## Crystals that contain oxygen, computed maximum atomic spin moment, band gap and density

This entry records calculated maximum atomic spin moment, band gap and density for 8 crystals that contain oxygen. All values were obtained with r2SCAN+rVV10 as implemented in the unnamed code.

```
crystal       structure  max. spin moment of an atom (μB)  band gap (eV)  density (g/cm³)
MnCrAl2Cl4O4       Fmm2                               3.3           0.51              3.3
VClO               Pmmn                               1.5           0.18              3.5
V2Mn2O7            C2/m                               3.9           0.43              4.0
Sr3Fe2Br2O5      I4/mmm                               3.6           0.00              5.1
Ni3SO6               R3                               1.6           1.62              5.6
Ga2CoO4          spinel                               2.5           1.48              6.1
La2ZrCoO6         Fm-3m                               2.6           0.00              6.7
Ba2TaFeO6         Fm-3m                               4.1           1.16              7.6
```

Within this set, the density shows no evident dependence on the maximum atomic spin moment. The density ranges from 3.3 g/cm³ for MnCrAl2Cl4O4 to 7.6 g/cm³ for Ba2TaFeO6.